## Crystals of four elements and their effective electron mass and minimum direct gap

For 8 crystals of four elements, we compute the effective electron mass and minimum direct gap with PBE+U, using SIESTA, and collect the results in the table below. The crystal structures come from an earlier relaxation with PBE. We obtain the mean atomic mass from the formula, not from the calculations.

```
crystal    structure  mean atomic mass (u)  electron mass (mₑ)  minimum direct gap (eV)
La2TiPbO6        R-3                 62.89                 2.8                      2.4
SrSn2PbO6     P4/mmm                 62.82                 0.2                      1.6
HfGeSn2O8       Imm2                 51.38                 0.2                      1.3
BaCaSn2O6     P4/mmm                 51.08                 0.1                      1.3
VCdAgO4         Pnma                 47.89                 0.9                      2.0
KLaTi2O6        Amm2                 36.97                 1.1                      2.9
Ca2TiSnO6       Pmm2                 34.27                 0.6                      3.1
Li2NbVO6         R-3                 25.37                 0.6                      1.7
```

If we split the table, the 3 crystals that contain titanium reach a mean minimum direct gap of 2.8 eV, and the rest reach 1.6 eV. As a rule, the table shows a larger effective electron mass for crystals whose minimum direct gap is larger. The trend breaks for Ca2TiSnO6 and La2TiPbO6. Although the minimum direct gap of Ca2TiSnO6 is larger (3.1 eV, compared with 2.4 eV for La2TiPbO6), the effective electron mass of Ca2TiSnO6 is smaller (0.6 mₑ, compared with 2.8 mₑ).

These calculations cannot tell whether every crystal here can actually be made. Some exist only on paper.